Table of lattice parameter b and lattice parameter a for crystals of space group P2_1 that contain nickel

For each of 10 crystals of space group P2_1 that contain nickel, the file records the lattice parameter b and lattice parameter a as calculated with PBEsol using GPAW.

\begin{tabular}{lrr}
\hline
crystal & b (Å) & a (Å) \\
\hline
CoNiSi2 & 4.4311 & 4.423 \\
CoNiSiGe & 4.5332 & 4.512 \\
NiRuSi2 & 4.6088 & 4.566 \\
Al2CoNi & 4.5667 & 4.572 \\
Ni2SiGe & 4.5281 & 4.590 \\
CoNiGe2 & 4.6182 & 4.606 \\
NiRuSiGe & 4.7218 & 4.628 \\
NiRuGe2 & 4.7599 & 4.700 \\
Al2NiPt & 4.7667 & 4.733 \\
InNi2Sb & 5.0839 & 4.923 \\
\hline
\end{tabular}

The values of lattice parameter a span from 4.423 Å (CoNiSi2) up to 4.923 Å (InNi2Sb). There is a broad tendency for a larger lattice parameter a to go with a larger lattice parameter b. One counter-example is Ni2SiGe, whose lattice parameter a of 4.590 Å is larger than the 4.566 Å of NiRuSi2. Even so, its lattice parameter b is smaller, at 4.5281 Å compared with 4.6088 Å. Of the crystals in the table, 5 contain silicon. Their mean lattice parameter a is 4.544 Å, whereas the others average 4.707 Å.